For 15 crystals that contain iron, the band gap on the k-point mesh and maximum atomic spin moment were calculated with r2SCAN using VASP 6.6.1. The results are collected in the following table. All calculations were performed on structures that had been relaxed beforehand with PBE+U. Zero stands for any gap under 0.1 eV. The column for mean atomic mass is computed from the formula of each crystal and is independent of the method used.

```
crystal      structure  gap on the k-point mesh (eV)  mean atomic mass (u)  max. spin moment of an atom (μB)
Cs2Fe2As2O9        P-1                           2.5                  44.8                              3.96
ZnFeF5             P-1                           2.3                  30.9                              4.28
Na2FeAgO3       P2_1/c                           1.9                  36.8                              3.92
KLi3Fe4F12          Pm                           1.2                  25.6                              3.71
LiGa3Fe2O8        Pmna                           1.1                  32.6                              4.14
LiFePd2O4       P4/nmm                           1.0                  42.5                              3.94
La2FeO4           Cmce                           0.9                  56.8                              3.52
Cs4BaFe3F12       R-3m                           0.5                  53.2                              3.70
AlFeNiO4          Imma                           0.5                  29.4                              4.11
Sc2FeNiO6       P2_1/c                           0.5                  30.0                              3.95
MnFe2O5           Cmcm                           0.5                  30.8                              4.13
ZnFe4CoO8        F-43m                           0.0                  34.0                              4.13
VZn3Fe8O16       P-4m2                           0.0                  33.9                              4.11
K4ZnFe3F12        Amm2                           0.0                  30.9                              3.70
Fe2BiSb2O7        P2_1                           0.0                  56.3                              4.03
```

For ZnFeF5 and MnFe2O5, the mean atomic mass values of 30.9 u and 30.8 u are nearly equal, whereas the band gap on the k-point mesh values of 2.3 eV and 0.5 eV are not. No clear relation between the mean atomic mass and the band gap on the k-point mesh can be seen in this table.